# Results for films that contain magnesium: surface energy and minimum direct gap

The following table holds surface energy and minimum direct gap of 8 films that contain magnesium, as computed with PBE in FLEUR MaX-R8.1.

<table>
<tr><th>crystal</th><th>crystal structure</th><th>film</th><th>surface energy (J/m²)</th><th>minimum direct gap (eV)</th></tr>
<tr><td>MgO(001)</td><td>rock salt</td><td>8.5 Å</td><td>0.9</td><td>3.6</td></tr>
<tr><td>CaMgH4(100)</td><td>P2_1/m</td><td>17.3 Å</td><td>0.7</td><td>2.9</td></tr>
<tr><td>MgZnO2(110)</td><td>P4/mmm</td><td>10.7 Å</td><td>0.7</td><td>2.5</td></tr>
<tr><td>MgTe(110)</td><td>zinc blende</td><td>11.5 Å</td><td>0.3</td><td>2.5</td></tr>
<tr><td>Mg2ZnO3(010)</td><td>Immm</td><td>8.5 Å</td><td>0.8</td><td>2.4</td></tr>
<tr><td>Mg2Sn(111)</td><td>antifluorite</td><td>15.7 Å</td><td>0.4</td><td>0.8</td></tr>
<tr><td>MgTe2(111)</td><td>Pa-3</td><td>12.3 Å</td><td>0.6</td><td>0.8</td></tr>
<tr><td>SrMg2N2(11-20)</td><td>P-3m1</td><td>7.3 Å</td><td>1.3</td><td>0.7</td></tr>
</table>

For this set, knowing the minimum direct gap tells us little about the surface energy.